# Distance to the site's neighbours and change in volume per atom of point defects in crystals that contain chlorine

This record gives calculated distance to the site's neighbours and change in volume per atom for 9 point defects in crystals that contain chlorine. The calculations were run in VASP with PBE+D3(BJ).

```
crystal   crystal structure                                                               defect  mean distance to neighbours (Å)  change in volume (%)
NiCl2                  R-3m                   4.17% Se, −4.5% biaxial strain in the (0001) plane                            2.357                 0.229
CuCl2                  C2/m                                                               25% Au                            2.363                 4.971
TiAsCl                 P3m1                      11.1% S, −1% biaxial strain in the (0001) plane                            2.407                −0.694
TiCl3              P6_3/mcm                                                             16.7% Zr                            2.501                 2.466
As4P3Cl3                 Pc                                            S-doped, cell of 40 atoms                            2.521                −0.101
ZrPCl                  P3m1  S-doped, +0.8% biaxial strain in the (0001) plane, cell of 27 atoms                            2.583                −1.397
MgCl2             CdI2 type                                           Ag-doped, cell of 27 atoms                            2.600                −0.024
Cd2PCl                 P3m1                                                             8.33% Bi                            2.658                 2.639
BiSCl                  Pnma                                           As-doped, cell of 24 atoms                            2.813                 0.596
```

Sorting the entries by distance to the site's neighbours did not bring any order into the change in volume per atom. The upper end of the change in volume per atom range was 4.971 %, for CuCl2 with 25% Au. The lower end was −1.397 %, for S-doped ZrPCl.